**Calculated band gap, surface energy and work function for films that contain barium**

For 6 films that contain barium, the table gives the band gap, surface energy and work function as calculated with PBEsol in VASP.

| crystal | crystal structure | film | band gap (eV) | surface energy (J/m²) | work function (eV) |
|---|---|---|---|---|---|
| BaIn2SiGe(100) | I4mm | 4.6 Å | 0.0 | 0.57 | 3.64 |
| BaTaS3(10-10) | P6_3/mmc | 17.6 Å | 0.0 | 0.29 | 3.08 |
| BaHfO2(11-20) | R3m | 3.7 Å | 0.0 | 0.20 | 2.27 |
| BaPtSb(11-20) | P-6m2 | 9.1 Å | 0.0 | 0.80 | 3.53 |
| BaSi2(11-20) | P6/mmm | 6.2 Å | 0.0 | 0.60 | 3.28 |
| BaNi2As2(101) | I4/mmm | 7.7 Å | 0.0 | 0.77 | 4.05 |

The surface energy is highest for BaPtSb(11-20) and lowest for BaHfO2(11-20): 0.80 J/m² against 0.20 J/m². Where the work function is larger, the surface energy tends to be higher too. The tendency fails for BaIn2SiGe(100) against BaPtSb(11-20): the work function of BaIn2SiGe(100) is larger (3.64 eV versus 3.53 eV), and still its surface energy is lower (0.57 J/m² versus 0.80 J/m²).